**A table of manganese-doped crystals that contain nickel with their distance to the site's neighbours and maximum atomic spin moment**

The table lists 13 manganese-doped crystals that contain nickel with their distance to the site's neighbours and maximum atomic spin moment, calculated with PBE in the unnamed plane-wave code.

```
crystal	crystal structure	defect	mean distance to neighbours (Å)	max. spin moment of an atom (μB)
NiMoP2	P6_3/mmc	Mn-doped, cell of 32 atoms	2.49	1.85
Ni3Pt2	C2/m	Mn-doped, cell of 30 atoms	2.65	3.43
AlNi	R-3m	Mn-doped, cell of 32 atoms	2.64	2.82
NiCu3	Fm-3m	Mn-doped, cell of 32 atoms	2.52	3.56
Al4Co3Ni	Im-3m	Mn-doped, cell of 32 atoms	2.46	0.27
V3Co2NiSi3	P3m1	Mn-doped, cell of 36 atoms	2.36	0.26
NiRu3	P-6m2	Mn-doped, +1% biaxial strain in the (0001) plane, cell of 36 atoms	2.67	2.83
FeNi3	I4/mmm	Mn-doped, cell of 32 atoms	2.52	3.14
Fe2CoNiB4	Pm	Mn-doped, cell of 32 atoms	2.14	1.31
Ni	fcc	Mn-doped, cell of 27 atoms	2.49	3.10
Fe4Co3Ni	Im-3m	Mn-doped, cell of 32 atoms	2.46	2.80
GaNi	CsCl type	Mn-doped, cell of 32 atoms	2.54	1.81
CoNiSi3Ge	R3m	Mn-doped, cell of 24 atoms	2.36	0.99
```

Comparing any two crystals, the one with the larger maximum atomic spin moment usually has the larger distance to the site's neighbours too. For Mn-doped NiCu3 and Mn-doped NiRu3, the maximum atomic spin moment is 3.56 μB and 2.83 μB, and the distance to the site's neighbours is 2.52 Å and 2.67 Å. Here the crystal with the larger maximum atomic spin moment has the smaller distance to the site's neighbours, against the tendency. The distance to the site's neighbours ranges from 2.14 Å for Mn-doped Fe2CoNiB4 to 2.67 Å for Mn-doped NiRu3.